Using PBE in Quantum ESPRESSO, we obtained the outward shift of the neighbours, maximum atomic spin moment and maximum shift of a host atom of 6 vanadium vacancies. The table shows them.

| crystal | crystal structure | defect | mean outward shift of neighbours (Å) | max. spin moment of an atom (μB) | max. shift of a host atom (Å) |
|---|---|---|---|---|---|
| VPt3 | Cu3Au type | V vacancy, cell of 31 atoms | 0.01 | 1.5 | 0.0 |
| VNiSi | half-Heusler | V vacancy, cell of 23 atoms | 0.07 | 0.3 | 0.1 |
| BiVO4 | I4_1/amd | V vacancy, cell of 35 atoms | 0.35 | 0.2 | 0.6 |
| Li2VZnO4 | P-6m2 | V vacancy, cell of 31 atoms | 0.32 | 0.0 | 0.5 |
| VInO4 | P2/c | V vacancy, cell of 23 atoms | 0.30 | 0.7 | 0.4 |
| Cs2SrV4O12 | P4/mmm | V vacancy, cell of 37 atoms | -0.10 | 0.6 | 0.8 |

The maximum atomic spin moment ranges from 0.0 μB for the V vacancy in Li2VZnO4 to 1.5 μB for the V vacancy in VPt3. Crystals with a larger maximum atomic spin moment tend to have a smaller outward shift of the neighbours. Compare the V vacancy in VPt3 with the V vacancy in Cs2SrV4O12. The maximum atomic spin moment of the V vacancy in VPt3 is larger, at 1.5 μB against 0.6 μB. But its outward shift of the neighbours is larger, at 0.01 Å against -0.10 Å.